We calculated the electron affinity, band gap and ionisation energy for 15 sheets that contain selenium with r2SCAN in VASP, and the results are listed below. Keep in mind that the structures were first relaxed with r2SCAN+D3(BJ), and only then were the values calculated with another method.

```
crystal               form  electron affinity (eV)  band gap (eV)  ionisation energy (eV)
GeSn2Se6      single layer                     5.5            0.7                     6.1
SnSeS             2 layers                     5.2            1.2                     6.4
PtSe2             3 layers                     4.7            0.4                     5.1
PtSeS             2 layers                     4.7            0.9                     5.6
Pt2Se3S           2 layers                     4.7            0.7                     5.4
Bi2Sb4Te3Se6      2 layers                     4.7            0.8                     5.5
Bi2Te2Se          3 layers                     4.6            0.7                     5.3
In4Se3S           2 layers                     4.4            1.6                     6.0
Sb4Te5Se      single layer                     4.3            0.8                     5.0
WMoSe2S2          5 layers                     4.2            1.0                     5.2
WMoSe4            3 layers                     4.0            1.2                     5.2
InSe              2 layers                     3.8            1.9                     5.6
GeAsSe            2 layers                     3.8            2.1                     5.9
GaSe              2 layers                     3.6            1.7                     5.3
AlSe              2 layers                     3.4            1.8                     5.2
```

The band gap and the electron affinity tend to move in opposite directions: where the band gap is larger, the electron affinity is mostly smaller. Here is one case that does not fit: the band gap is 1.2 eV for SnSeS and 0.7 eV for Bi2Te2Se, while the electron affinity is 5.2 eV for SnSeS and 4.6 eV for Bi2Te2Se, so SnSeS has the larger electron affinity of the two. If you take only the 3 crystals that contain platinum, their band gap averages 0.7 eV, compared with 1.3 eV for the rest. The largest band gap belongs to GeAsSe (2.1 eV), and the smallest to PtSe2 (0.4 eV).